The table lists electron affinity, ionisation energy and mean nearest-neighbour distance for 7 films that contain sulfur, calculated with optB88-vdW in CP2K.

| crystal | crystal structure | film | electron affinity (eV) | ionisation energy (eV) | mean nearest-neighbour distance (Å) |
|---|---|---|---|---|---|
| Hf3Sn3S4O8(010) | – | 7 Å, S at the surface | 5.758 | 7.0 | 2.1233 |
| Ge5S2O8(001) | – | 9 Å, S at the surface | 5.595 | 7.0 | 1.8093 |
| SnS2(110) | Pa-3 | 4.5 Å | 4.581 | 6.1 | 2.3386 |
| Y6Sc3Al3S4O14(11-20) | – | 8 Å, S at the surface | 4.500 | 7.5 | 2.0330 |
| SnS(010) | Pnma | 8.0 Å | 4.004 | 5.1 | 2.5818 |
| SrS3(100) | Aea2 | 16.9 Å | 3.796 | 4.7 | 2.3368 |
| RbLaS2(11-20) | R-3m | 8.5 Å | 2.037 | 4.4 | 2.9137 |

The ionisation energy ranges from 4.4 eV for RbLaS2(11-20) to 7.5 eV for Y6Sc3Al3S4O14(11-20). As a rule, though not without exceptions, the mean nearest-neighbour distance is smaller for crystals whose ionisation energy is higher. A departure from this pattern is seen for SnS2(110) and SrS3(100). Their ionisation energies are 6.1 eV and 4.7 eV, so SnS2(110) has the higher ionisation energy, but the mean nearest-neighbour distances are 2.3386 Å and 2.3368 Å, so the mean nearest-neighbour distance of SnS2(110) is larger. Among the 3 crystals that contain oxygen, the ionisation energy averages 7.2 eV. For the remaining crystals, the average is 5.1 eV.